Here are minimum direct gaps for 12 crystals that contain zinc. The calculations used HSE03 and were carried out in VASP 6.6.1. Before these calculations, all structures had been relaxed with r2SCAN. The mean atomic mass is not a result of the calculations. It follows from the formula.

```
crystal        structure  mean atomic mass (u)  minimum direct gap (eV)
ZnHg3Se2S2            Cm                   111                    0.427
ZnSe         zinc blende                    72                    2.234
ZnGeAs2            I-42d                    72                    0.879
Zn5TeSeS3           Imm2                    63                    1.986
CdZnS2            Pmn2_1                    60                    2.387
ZnCdO2            Pmn2_1                    52                    1.373
ZnS          zinc blende                    49                    3.200
Zn2AgBO4           I-42m                    39                    2.824
ZnAlInO4            Imma                    39                    3.607
Mg2ZnCdO4         P4/mmm                    36                    3.659
LiZnP       half-Heusler                    34                    2.413
ZnSO4              F-43m                    27                    6.211
```

Where the minimum direct gap is larger, the mean atomic mass is usually lower. ZnAlInO4 and LiZnP run against this tendency. The minimum direct gap of ZnAlInO4 is larger, at 3.607 eV against 2.413 eV. Yet its mean atomic mass is higher, at 39 u against 34 u.

Not every crystal listed here is known to be synthesizable. Some are hypothetical.